The table below gives the mean nearest-neighbour distance and formation energy of 12 crystals of space group Imm2, calculated with PBEsol in VASP. I should add that these calculations say nothing about whether every one of these crystals can be made. Some are known only on paper.

```
crystal	mean nearest-neighbour distance (Å)	formation energy (eV/atom)
SiGeSn2Te8	2.780	0.10
In3SbAsP	2.640	-0.12
Ta2GeTe	2.657	-0.15
Al3Sb2P	2.475	-0.23
Ga2InAs3	2.478	-0.26
Co5NiSi3Ge3	2.426	-0.28
CoNi3RuSi10	2.320	-0.50
Sc2AlGaN4	2.082	-1.33
YSc2GaN4	2.136	-1.46
YScAlN3	2.153	-1.58
Ba3SrS6	2.642	-1.70
BaSrNiO3	2.128	-2.12
```

There is a general tendency for the mean nearest-neighbour distance to be larger where the formation energy is higher. An exception can be seen in Co5NiSi3Ge3, whose formation energy (-0.28 eV/atom) is higher than that of Ba3SrS6 (-1.70 eV/atom), while its mean nearest-neighbour distance (2.426 Å) is smaller than that of Ba3SrS6 (2.642 Å). The tendency does not hold for Sc2AlGaN4 and YScAlN3 either. Of these two, Sc2AlGaN4 has the higher formation energy (-1.33 eV/atom versus -1.58 eV/atom), and yet its mean nearest-neighbour distance of 2.082 Å is smaller than that of YScAlN3, which is 2.153 Å. The highest formation energy belongs to SiGeSn2Te8 (0.10 eV/atom), and the lowest formation energy to BaSrNiO3 (-2.12 eV/atom).